### Band gap, surface energy, electron affinity and ionisation energy: calculated values for films that contain magnesium

For 9 films that contain magnesium, the band gap, surface energy, electron affinity and ionisation energy were calculated with PBE in GPAW. The results are listed in the table below.

```
crystal	crystal structure	film	band gap (eV)	surface energy (J/m²)	electron affinity (eV)	ionisation energy (eV)
MgGeO3(100)	C2/m	11.6 Å	1.575	0.741	5.28	6.86
MgSnN2(11-20)	P3m1	5.2 Å	0.286	1.323	4.82	5.11
MgTa2O6(001)	P4_2/mnm	18.5 Å	2.771	1.958	4.71	7.48
Mg2As2O7(110)	C2/m	10.3 Å	3.203	0.396	4.43	7.64
Mg2ZnCdO4(110)	P4mm	8.9 Å	1.082	0.540	3.80	4.88
MgPbSeS(11-20)	R3m	6.1 Å	0.793	0.520	3.78	4.57
Mg2AsI(11-20)	R3m	8.8 Å	1.342	0.253	3.74	5.08
Mg2GeSe3(11-20)	P-3m1	3.9 Å	2.075	0.243	3.57	5.65
CsMgCl3(11-20)	P6_3/mmc	14.9 Å	4.701	0.140	2.08	6.78
```

Crystals with a larger electron affinity tend to have a higher surface energy. The tendency does not hold for MgGeO3(100) and MgTa2O6(001). The electron affinity of MgGeO3(100), 5.28 eV, is larger than that of MgTa2O6(001), 4.71 eV, but its surface energy, 0.741 J/m², is lower than the 1.958 J/m² of MgTa2O6(001). MgGeO3(100) has the largest electron affinity in the table (5.28 eV). The smallest electron affinity is found for CsMgCl3(11-20) (2.08 eV).